Mean nearest-neighbour distance and minimum direct gap of crystals that contain vanadium

The table below lists mean nearest-neighbour distance and minimum direct gap for 9 crystals that contain vanadium, all calculated with PBE+U in SIESTA.

| crystal | structure | mean nearest-neighbour distance (Å) | minimum direct gap (eV) |
|---|---|---|---|
| VCdBiO6 | P-1 | 1.94 | 0.5 |
| Ta3VS10 | Amm2 | 2.25 | 0.5 |
| NbVS5 | Pmn2_1 | 2.21 | 0.7 |
| TaVO5 | C2/m | 1.83 | 1.2 |
| Li2NbVO6 | R-3 | 1.93 | 1.6 |
| VCdAsO6 | P-1 | 1.84 | 1.6 |
| Ta3VO10 | Amm2 | 1.83 | 2.1 |
| NbVO5 | Pmn2_1 | 1.78 | 2.1 |
| Cs2SrV4O12 | P4/mmm | 1.92 | 2.7 |

By and large, the minimum direct gap is smaller for crystals whose mean nearest-neighbour distance is larger. An exception shows up with Cs2SrV4O12, whose mean nearest-neighbour distance of 1.92 Å is larger than that of TaVO5 (1.83 Å). Its minimum direct gap, 2.7 eV, is nonetheless larger than the 1.2 eV of TaVO5. Take Li2NbVO6 and Cs2SrV4O12: almost equal in mean nearest-neighbour distance, at 1.93 Å and 1.92 Å, but clearly apart in minimum direct gap, at 1.6 eV and 2.7 eV.